For 9 crystals of space group R-3m, the table gives the minimum direct gaps. These are calculated values, obtained with LDA in FLEUR MaX-R8.1. The crystal structures used here had been relaxed beforehand with r2SCAN. We include the mean atomic mass for reference. It comes from the chemical formula, not from the calculations.

```
crystal     mean atomic mass (u)  minimum direct gap (eV)
Cs4HgP2                      113                      0.9
Ge2TeS                        76                      0.2
K3Ag3As2                      74                      1.1
LuCuO2                        68                      2.7
K4HgP2                        60                      0.9
GaAgO2                        52                      1.8
Zn2GaIn3O8                    48                      1.4
BaGeF6                        40                      5.8
Mg4Zn3O7                      29                      2.4
```

The minimum direct gap is largest for BaGeF6, at 5.8 eV, and smallest for Ge2TeS, at 0.2 eV. In most of the table, the minimum direct gap falls as the mean atomic mass rises, so that a higher mean atomic mass tends to come with a smaller minimum direct gap. LuCuO2 and Zn2GaIn3O8 go against the tendency. Although the mean atomic mass of LuCuO2 is higher (68 u versus 48 u), its minimum direct gap is larger than that of Zn2GaIn3O8 (2.7 eV versus 1.4 eV).